### Calculation results for crystals of space group Imm2, lattice parameter a, Fermi velocity and formation energy

The unnamed code was used with PBE to calculate the lattice parameter a, Fermi velocity and formation energy of 6 crystals of space group Imm2. The table gives the results.

| crystal | a (Å) | mean Fermi velocity (×10⁵ m/s) | formation energy (eV/atom) |
|---|---|---|---|
| Ti2SeS | 3.3460 | 2.2 | −1.290 |
| WMoN2 | 2.8711 | 5.8 | −0.202 |
| VNiAu | 2.7713 | 3.0 | −0.091 |
| VNiCu | 2.5427 | 3.4 | −0.087 |
| VZnNi | 2.5570 | 2.2 | −0.060 |
| VNiAg | 2.7042 | 2.9 | 0.166 |

No clear trend links the Fermi velocity to the formation energy in these crystals. One element moves down a group in the series VNiCu 3.4 ×10⁵ m/s, VNiAg 2.9 ×10⁵ m/s, VNiAu 3.0 ×10⁵ m/s. The Fermi velocity neither rises nor falls all the way.